Here I collect 13 point defects in crystals that contain molybdenum together with their maximum atomic spin moment and gap between filled and empty levels. All values come from my own HSE06 calculations in VASP 6.6.1. For the structures I relied on a prior relaxation with r2SCAN, a separate method from the one behind these numbers.

```
crystal	crystal structure	defect	max. spin moment of an atom (μB)	gap between filled and empty levels (eV)
CuMoO4	P-1	F-doped, cell of 24 atoms	0.73	0.0
MoTe2	–	7.14% As, sheet	0.14	0.0
MoO2	fluorite	P-doped, cell of 48 atoms	1.82	0.0
CaMoO4	I4_1/a	Sc-doped, cell of 48 atoms	0.38	0.0
Mg3MoN4	Pmn2_1	Ga-doped, cell of 32 atoms	0.30	0.1
NiMoO4	P2/c	N-doped, cell of 24 atoms	1.70	0.5
Mo2SeS3	–	8.33% P, sheet	0.19	0.5
WMoSe2S2	–	Bi-doped, sheet, cell of 36 atoms	0.21	0.7
Re2MoSe4	P1	Ru-doped, cell of 28 atoms	0.58	0.7
Zn3MoN4	Pmn2_1	O-doped, cell of 32 atoms	0.74	1.0
MgMoO4	P2/c	6.25% P	0.81	1.6
Ba3MoO6	C2/m	P-doped, cell of 30 atoms	0.32	1.7
ZnMoO4	P2/c	Cu-doped, cell of 24 atoms	0.79	2.9
```

Knowing the gap between filled and empty levels of a crystal in this table tells us little about its maximum atomic spin moment.